### Calculated band gap, ionisation energy and electron affinity of films that contain gallium

The table below lists the band gap, ionisation energy and electron affinity of 6 films that contain gallium. All values were calculated with HSEsol in the unnamed plane-wave code. The crystal structures had been relaxed beforehand with r2SCAN.

```
crystal           crystal structure    film  band gap (eV)  ionisation energy (eV)  electron affinity (eV)
Ga4SbAsP2(11-20)                R3m  10.2 Å          1.161                   5.247                    4.09
GaIn3Te4(100)                 I-42m  12.4 Å          0.647                   5.367                    4.72
Ga2BSbAs2(11-20)               P3m1   7.8 Å          1.272                   5.322                    4.05
Ga5Sb3As2(100)                 Imm2   6.3 Å          0.628                   5.184                    4.56
AlGaIn4As6(010)                  Cm  18.9 Å          1.135                   5.234                    4.10
Y2GaInN4(11-20)                R-3m   8.4 Å          1.674                   4.278                    2.60
```

The largest band gap in the table was found for Y2GaInN4(11-20) (1.674 eV), the smallest for Ga5Sb3As2(100) (0.628 eV). The electron affinity and the band gap tended to move in opposite directions: where the electron affinity was larger, the band gap was usually smaller. This did not hold for GaIn3Te4(100) and Ga5Sb3As2(100). The electron affinity of GaIn3Te4(100), 4.72 eV, exceeded that of Ga5Sb3As2(100), 4.56 eV, but the band gap of GaIn3Te4(100) was larger, at 0.647 eV against 0.628 eV.